The table lists density of states near the Fermi level, substitution energy and distance to the site's neighbours for 11 titanium-doped crystals that contain carbon. All values were calculated with PBEsol in VASP.

| crystal | crystal structure | defect | DOS within 0.4 eV of the Fermi level (states/eV per atom) | substitution energy (eV) | mean distance to neighbours (Å) |
|---|---|---|---|---|---|
| TaNb2C3 | P-3m1 | Ti-doped, cell of 24 atoms | 0.34 | −0.779 | 2.1977 |
| VC | rock salt | Ti-doped, cell of 32 atoms | 0.54 | −0.777 | 2.0879 |
| NbC | I4/mmm | Ti-doped, −0.8% biaxial strain in the (001) plane, cell of 32 atoms | 0.35 | −0.720 | 2.1842 |
| TaNbC2 | P-6m2 | Ti-doped, cell of 32 atoms | 0.38 | −0.555 | 2.1258 |
| Nb4Al2CN | P-3m1 | Ti-doped, cell of 32 atoms | 0.39 | −0.519 | 2.1099 |
| HfTaC2 | R-3m | Ti-doped, cell of 28 atoms | 0.27 | −0.410 | 2.2380 |
| ZrTaC2 | R-3m | Ti-doped, cell of 28 atoms | 0.27 | −0.315 | 2.2224 |
| Ta2C | CdI2 type | Ti-doped, cell of 27 atoms | 0.33 | −0.076 | 2.1539 |
| Hf2CO | R-3m | Ti-doped, cell of 28 atoms | 0.28 | 0.080 | 2.2578 |
| Zr2TaC2N | I4/mmm | Ti-doped, cell of 30 atoms | 0.29 | 0.162 | 2.2323 |
| Hf4C3N | Pm-3m | Ti-doped, cell of 32 atoms | 0.20 | 0.614 | 2.2540 |

Ti-doped VC has the highest density of states near the Fermi level in the table, at 0.54 states/eV per atom. Ti-doped Hf4C3N has the lowest density of states near the Fermi level, at 0.20 states/eV per atom. As a rule, a larger distance to the site's neighbours goes with a lower density of states near the Fermi level. Some crystals may not follow it. Ti-doped Hf2CO goes against this. Its distance to the site's neighbours is larger than that of Ti-doped HfTaC2, 2.2578 Å against 2.2380 Å. Yet its density of states near the Fermi level is higher: 0.28 states/eV per atom against 0.27 states/eV per atom.